Calculations with rev-vdW-DF2 in Quantum ESPRESSO 7.5 were carried out for 9 crystals that contain tin, and the resulting effective electron mass and density are tabulated below.

```json
[
  {"crystal": "SnBr4", "structure": "P2_1/c", "electron mass (mₑ)": 0.62, "density (g/cm³)": 3.995},
  {"crystal": "ZrSnF6", "structure": "P2/c", "electron mass (mₑ)": 1.40, "density (g/cm³)": 4.890},
  {"crystal": "SnPbBr4", "structure": "C2/m", "electron mass (mₑ)": 0.42, "density (g/cm³)": 5.105},
  {"crystal": "PbSnS2", "structure": "R3m", "electron mass (mₑ)": 0.39, "density (g/cm³)": 5.123},
  {"crystal": "SnPbI6", "structure": "R3", "electron mass (mₑ)": 0.89, "density (g/cm³)": 5.465},
  {"crystal": "SnPbI4", "structure": "P2/m", "electron mass (mₑ)": 0.31, "density (g/cm³)": 5.509},
  {"crystal": "SnPbI4", "structure": "R-3m", "electron mass (mₑ)": 0.33, "density (g/cm³)": 5.522},
  {"crystal": "Sn2SeS", "structure": "Pmn2_1", "electron mass (mₑ)": 0.17, "density (g/cm³)": 5.549},
  {"crystal": "Sn4Te2SeS", "structure": "Pm", "electron mass (mₑ)": 0.21, "density (g/cm³)": 5.934}
]
```

- The density ranges from 3.995 g/cm³ for SnBr4 to 5.934 g/cm³ for Sn4Te2SeS.
- On the whole, a higher density is accompanied by a smaller effective electron mass, though some exceptions occur.
- Exceptions do occur. For SnPbI6, a density of 5.465 g/cm³ is found together with an effective electron mass of 0.89 mₑ, and for SnPbBr4, a density of 5.105 g/cm³ together with an effective electron mass of 0.42 mₑ. Thus SnPbI6 has the higher density, but its effective electron mass is larger.
- The crystals SnPbI6 and SnPbI4 (P2/m) have nearly the same density (5.465 g/cm³ and 5.509 g/cm³), yet their values of effective electron mass differ clearly: 0.89 mₑ against 0.31 mₑ.